Table of surface energy, ionisation energy and minimum direct gap for films that contain scandium

The following table holds calculated values. It gives the surface energy, ionisation energy and minimum direct gap for 15 films that contain scandium. The calculations used PBEsol in CP2K.

```
crystal          crystal structure    film  surface energy (J/m²)  ionisation energy (eV)  minimum direct gap (eV)
YSc4N5(100)                   C2/m   9.3 Å                   3.07                   3.862                      0.6
Sc4AlN5(110)                  C2/m   8.8 Å                   2.95                   3.260                      0.8
Y2ScAlN4(010)                 C2/m   4.9 Å                   2.48                   3.285                      0.6
YScInN3(100)                  C2/m   9.8 Å                   2.28                   3.361                      0.9
ScAlN2(101)               I4_1/amd   7.7 Å                   1.90                   3.398                      1.6
ScGaN2(010)                 Pmc2_1  17.8 Å                   1.76                   3.867                      1.9
Sc5AlN6(10-10)                P31m   5.4 Å                   1.56                   3.111                      1.1
ScTaO4(001)                   P2/c  10.2 Å                   1.47                   6.852                      3.3
LiScO2(001)               P4_12_12   6.6 Å                   1.29                   5.084                      3.5
ScAlGaN3(010)                 Imm2   6.5 Å                   1.14                   4.601                      1.9
Y2ScInN4(110)                 P4mm   7.1 Å                   1.01                   3.589                      1.0
LuScO3(001)                   C2/m   5.9 Å                   0.98                   5.921                      3.6
ScInO3(001)                   C2/m  13.1 Å                   0.83                   6.581                      2.8
ScZnAlO4(11-20)                R3m   8.1 Å                   0.64                   5.025                      2.5
Sc2GeTe4(100)                I-4m2   5.8 Å                   0.26                   5.024                      1.1
```

- Among these crystals, the ionisation energy is highest for ScTaO4(001) (6.852 eV). It is lowest for Sc5AlN6(10-10) (3.111 eV).
- Crystals with a larger minimum direct gap mostly have a higher ionisation energy as well.
- Sc5AlN6(10-10) and YSc4N5(100) go against this tendency. The minimum direct gap of Sc5AlN6(10-10) is larger, at 1.1 eV against 0.6 eV. Yet its ionisation energy is lower, at 3.111 eV against 3.862 eV.